In this exercise we examine 12 crystals of space group P-31m. The table reports their lattice parameter c, formation energy, maximum atomic spin moment and volume per atom, each calculated with PBE+U as implemented in VASP.

```json
[
  {"crystal": "K2Ni4O7", "c (Å)": 6.775, "formation energy (eV/atom)": -1.094, "max. spin moment of an atom (μB)": 1.98, "volume per atom (Å³)": 12.0},
  {"crystal": "Mn2Cu5O6", "c (Å)": 5.717, "formation energy (eV/atom)": -1.195, "max. spin moment of an atom (μB)": 4.07, "volume per atom (Å³)": 11.1},
  {"crystal": "Na3Mn2Ag2O6", "c (Å)": 6.275, "formation energy (eV/atom)": -1.257, "max. spin moment of an atom (μB)": 3.79, "volume per atom (Å³)": 13.2},
  {"crystal": "Na2Mn2Ag3O6", "c (Å)": 6.232, "formation energy (eV/atom)": -1.323, "max. spin moment of an atom (μB)": 3.86, "volume per atom (Å³)": 13.2},
  {"crystal": "Rb2Cr2Ni2O7", "c (Å)": 6.967, "formation energy (eV/atom)": -1.661, "max. spin moment of an atom (μB)": 1.98, "volume per atom (Å³)": 13.1},
  {"crystal": "Cs2In2Fe2O7", "c (Å)": 7.442, "formation energy (eV/atom)": -1.708, "max. spin moment of an atom (μB)": 4.30, "volume per atom (Å³)": 15.4},
  {"crystal": "Rb2Ni2Ge2O7", "c (Å)": 6.896, "formation energy (eV/atom)": -1.794, "max. spin moment of an atom (μB)": 1.80, "volume per atom (Å³)": 13.0},
  {"crystal": "K2In2Fe2O7", "c (Å)": 7.059, "formation energy (eV/atom)": -1.855, "max. spin moment of an atom (μB)": 4.18, "volume per atom (Å³)": 14.4},
  {"crystal": "K2Mn4O7", "c (Å)": 7.086, "formation energy (eV/atom)": -1.930, "max. spin moment of an atom (μB)": 4.45, "volume per atom (Å³)": 13.1},
  {"crystal": "K2Mn2Sn2O7", "c (Å)": 7.245, "formation energy (eV/atom)": -1.941, "max. spin moment of an atom (μB)": 4.61, "volume per atom (Å³)": 15.3},
  {"crystal": "K2Mn2Ge2O7", "c (Å)": 6.979, "formation energy (eV/atom)": -2.112, "max. spin moment of an atom (μB)": 4.62, "volume per atom (Å³)": 13.6},
  {"crystal": "K2Mn2Si2O7", "c (Å)": 6.780, "formation energy (eV/atom)": -2.620, "max. spin moment of an atom (μB)": 4.63, "volume per atom (Å³)": 12.6}
]
```

Of the crystals in the table, Cs2In2Fe2O7 has the largest lattice parameter c, at 7.442 Å, and Mn2Cu5O6 the smallest, at 5.717 Å. A general tendency may be observed here: the larger the volume per atom, the larger, as a rule, the lattice parameter c. One exception is Na2Mn2Ag3O6. Its volume per atom of 13.2 Å³ exceeds the 13.0 Å³ of Rb2Ni2Ge2O7, while its lattice parameter c, at 6.232 Å, is smaller than that of Rb2Ni2Ge2O7, at 6.896 Å. A second exception is found in Na3Mn2Ag2O6 and Rb2Cr2Ni2O7: Na3Mn2Ag2O6 has the larger volume per atom (13.2 Å³ against 13.1 Å³), yet its lattice parameter c of 6.275 Å is smaller than that of Rb2Cr2Ni2O7, which is 6.967 Å. The series K2Mn2Si2O7 6.780 Å, K2Mn2Ge2O7 6.979 Å, K2Mn2Sn2O7 7.245 Å differs only in one element, taken from successive rows of the same group. Along it, the lattice parameter c increases throughout.